# Crystals with the cubic perovskite structure that contain oxygen and their band gaps

I ran 10 crystals with the cubic perovskite structure that contain oxygen through Elk 10.4.9 at the PBE level. The table gives their band gaps. The structures were relaxed first, with PBEsol. These calculations used them as they were. The mean atomic mass isn't a calculated result. It follows from the formula. PBE usually gives band gaps that are smaller than measured.

```
crystal	band gap (eV)	mean atomic mass (u)
LaVO3	0.0	48
MgSnO3	1.0	38
ZrGeO3	1.4	42
AgNbO3	1.5	50
SiPbO3	1.5	57
KNbO3	1.6	36
TaAgO3	1.8	67
TiGeO3	2.1	34
HfPbO3	2.5	87
LaScO3	2.9	46
```

LaVO3 has the smallest band gap here, 0.0 eV. At the other end is LaScO3, with 2.9 eV. I looked for a relation between mean atomic mass and band gap. In this table there isn't a clear one.